The table below gives the band gap and mean nearest-neighbour distance for 19 films with (100) faces that contain oxygen. All values were obtained from PBEsol calculations carried out in VASP.

```
crystal,crystal structure,film,band gap (eV),mean nearest-neighbour distance (Å)
HfO2(100),rutile,7.2 Å,3.78,2.00
BaSrZr2O6(100),I-42m,5.8 Å,3.73,2.10
Sr2ZrTiO6(100),I4/m,5.6 Å,3.60,2.01
MgTa2O6(100),P4_2/mnm,4.7 Å,3.30,1.88
BiPO4(100),Cmcm,10.5 Å,3.18,1.68
GaNO4(100),I-4,6.8 Å,2.46,1.43
MgPbO2(100),P4/nmm,6.0 Å,1.55,2.12
SnSiO4(100),Pmn2_1,5.9 Å,1.39,1.77
AlCuO2(100),Pna2_1,7.8 Å,1.30,1.77
In2O3(100),C2/m,11.6 Å,0.73,2.09
PbO2(100),rutile,12.5 Å,0.28,2.16
Sn5S2O8(100),–,"12 Å, S at the surface",0.00,2.11
MoO2(100),P4_2/mnm,9.2 Å,0.00,1.94
RuWO4(100),Cmmm,6.8 Å,0.00,1.89
WO2(100),rutile,5.0 Å,0.00,1.94
CoCuO4(100),Cmmm,9.1 Å,0.00,1.82
Mg10Zn3Cd2O15(100),–,"13 Å, Cd at the surface",0.00,2.07
La2CuO4(100),I4/mmm,5.9 Å,0.00,2.13
Ti3SeO5(100),–,"14 Å, Se at the surface",0.00,1.97
```

With a mean nearest-neighbour distance of 2.16 Å, PbO2(100) stands at the upper end of the range, while GaNO4(100), at 1.43 Å, marks the lower end. We find no evident connection between the band gap and the mean nearest-neighbour distance for this set of crystals.